The table lists electron affinity and band gap for 9 single layers. All values were calculated with PBEsol+D3(BJ) in PySCF 2.15.1. The calculations use structures relaxed beforehand with PBE+D3(BJ).

| crystal | electron affinity (eV) | band gap (eV) |
|---|---|---|
| SnSeS | 5.3 | 0.87 |
| Bi4BrCl3O4 | 5.1 | 2.46 |
| Bi2Se3 | 5.1 | 0.87 |
| CdHgBr4 | 4.9 | 2.19 |
| InSe | 4.4 | 1.56 |
| BiSb3Te4Se2 | 4.4 | 0.68 |
| BiSbTe3 | 4.4 | 0.76 |
| Al2SeS | 4.1 | 1.93 |
| InS | 3.8 | 1.97 |

No clear trend connects band gap with electron affinity for these crystals.